Computed lattice parameter a, density, minimum optical phonon frequency and maximum zone-centre phonon frequency without LO shift for crystals of the WC type

For 9 crystals of the WC type, the table lists lattice parameter a, density, minimum optical phonon frequency and maximum zone-centre phonon frequency without LO shift. These are calculated values, obtained with PET-MAD-S 1.6 in UPET 0.3.1.

```
crystal,a (Å),density (g/cm³),min. optical phonon at Γ (cm⁻¹),"max. phonon at Γ, no LO shift (cm⁻¹)"
InAg,3.233,9.0,70,143.8
ZnPb,3.633,9.3,72,135.4
ZnAl,2.779,4.9,90,237.0
YZr,3.432,5.5,95,154.0
ZrGa,3.140,6.8,120,248.4
ZrAl,2.975,5.1,159,329.2
MoP,3.228,7.3,342,369.9
CrN,2.688,6.8,388,547.2
TaC,3.058,13.9,430,431.8
```

The lattice parameter a ranges from 2.688 Å for CrN up to 3.633 Å for ZnPb. In most cases a higher maximum zone-centre phonon frequency without LO shift goes with a smaller lattice parameter a, although there are exceptions. MoP has a higher maximum zone-centre phonon frequency without LO shift than ZnAl (369.9 cm⁻¹ against 237.0 cm⁻¹), but its lattice parameter a, 3.228 Å, is larger than that of ZnAl, 2.779 Å.